**Exercise: maximum gap near the Fermi level and maximum shift of a host atom across hydrogen interstitials**

In this exercise we work with 15 hydrogen interstitials, whose maximum gap near the Fermi level and maximum shift of a host atom were computed at the rVV10 level in the unnamed code.

| crystal | crystal structure | defect | max. gap near the Fermi level (eV) | max. shift of a host atom (Å) |
|---|---|---|---|---|
| SnO | Pmn2_1 | H interstitial, +2.4% biaxial strain in the (010) plane, cell of 33 atoms | 0.9 | 1.079 |
| BiBrO | P4/nmm | H interstitial, cell of 25 atoms | 2.0 | 0.609 |
| Se | P3_121 | H interstitial, +3% biaxial strain in the (0001) plane, cell of 28 atoms | 0.3 | 0.502 |
| GeSb2Te2Se2 | R3m | H interstitial, cell of 29 atoms | 0.3 | 0.491 |
| Ge4SnTe4S | R3m | H interstitial, cell of 31 atoms | 0.6 | 0.440 |
| BN | R3m | H interstitial, cell of 65 atoms | 3.3 | 0.430 |
| SnS | Pnma | H interstitial, cell of 33 atoms | 0.9 | 0.412 |
| GeSnO4 | P-3m1 | H interstitial, cell of 25 atoms | 1.4 | 0.352 |
| GeS2 | Ibam | H interstitial, −2.4% biaxial strain in the (001) plane, cell of 37 atoms | 1.2 | 0.241 |
| Sc2Ge2Te5 | P-3m1 | H interstitial, cell of 37 atoms | 0.5 | 0.111 |
| WMo2Te4Se2 | P-6m2 | H interstitial, cell of 37 atoms | 0.5 | 0.097 |
| W4MoS10 | Cm | H interstitial, cell of 31 atoms | 0.8 | 0.083 |
| MoTeS | Cm | H interstitial, cell of 28 atoms | 0.7 | 0.058 |
| WMoTe2S2 | P-6m2 | H interstitial, cell of 25 atoms | 0.3 | 0.047 |
| W2MoS6 | Cm | H interstitial, cell of 37 atoms | 0.8 | 0.043 |

If the crystals are sorted by maximum shift of a host atom, the maximum gap near the Fermi level column does not follow in any clear way. Reading down the column, the H interstitial in SnO has the largest maximum shift of a host atom, 1.079 Å, and the H interstitial in W2MoS6 the smallest, 0.043 Å. The 3 crystals that contain oxygen have a mean maximum shift of a host atom of 0.680 Å. The others average 0.246 Å.